### Computed distance to the site's neighbours and change in volume per atom for molybdenum-doped crystals

Using MACE-MPA-0 in MACE 0.3.16, distance to the site's neighbours and change in volume per atom were calculated for 10 molybdenum-doped crystals, and the table gives the results.

| crystal | crystal structure | defect | mean distance to neighbours (Å) | change in volume (%) |
|---|---|---|---|---|
| ZrTiN2 | R-3m | Mo-doped, cell of 28 atoms | 2.24 | 0.28 |
| MgCr5Se8 | F-43m | Mo-doped, cell of 28 atoms | 2.46 | 0.79 |
| Mn4Al11 | P-1 | Mo-doped, cell of 30 atoms | 2.67 | 1.81 |
| Co3W | P6_3/mmc | Mo-doped, cell of 24 atoms | 2.55 | 0.00 |
| TaC | WC type | Mo-doped, cell of 36 atoms | 2.25 | −0.60 |
| ZrHfN2 | P-6m2 | Mo-doped, cell of 36 atoms | 2.28 | −0.94 |
| Zr2HfTiN4 | P2/m | Mo-doped, cell of 32 atoms | 2.28 | −0.96 |
| GeTe | R3m | Mo-doped, cell of 32 atoms | 2.89 | −1.90 |
| BaFeCoAs2 | I-4m2 | Mo-doped, cell of 25 atoms | 2.45 | 1.78 |
| V2AlO4 | I4_1/amd | Mo-doped, cell of 28 atoms | 2.18 | 1.78 |

Across the table, the change in volume per atom and the distance to the site's neighbours vary without a clear connection. The distance to the site's neighbours is largest for Mo-doped GeTe (2.89 Å) and smallest for Mo-doped V2AlO4 (2.18 Å). A mean distance to the site's neighbours of 2.27 Å belongs to the 3 crystals that contain zirconium. For the remaining crystals it is 2.49 Å.